For 9 crystals that contain platinum, the minimum optical phonon frequency, density and maximum zone-centre phonon frequency without LO shift were determined by calculation. The method was SevenNet-0 and the code was SevenNet 0.13.0.

```
crystal,structure,min. optical phonon at Γ (cm⁻¹),density (g/cm³),"max. phonon at Γ, no LO shift (cm⁻¹)"
Fe2NiPt,I4/mmm,118.6,12.107,214.31
V4CoNiPt2,Pm,76.8,11.173,245.13
Fe3Ni2Pt,Cmmm,96.4,11.085,234.18
Fe2CoPtB2,Cm,90.3,10.761,614.85
PdPtSiGe,Pm,21.8,10.437,326.74
MnPtSb,half-Heusler,147.5,10.192,168.17
CoNi2PtSi4,Pm,90.0,7.820,388.68
Al3NiPt,P3m1,110.0,7.349,313.82
Co2PtSi6,P-3m1,43.2,6.353,410.88
```

A higher maximum zone-centre phonon frequency without LO shift is, for the most part, accompanied by a lower minimum optical phonon frequency. Comparing Fe2CoPtB2 with PdPtSiGe illustrates a departure from the trend. With a maximum zone-centre phonon frequency without LO shift of 614.85 cm⁻¹ against 326.74 cm⁻¹, Fe2CoPtB2 might be expected to follow the pattern, yet its minimum optical phonon frequency of 90.3 cm⁻¹ is higher than the 21.8 cm⁻¹ found for PdPtSiGe. The minimum optical phonon frequency is highest for MnPtSb, at 147.5 cm⁻¹, and lowest for PdPtSiGe, at 21.8 cm⁻¹.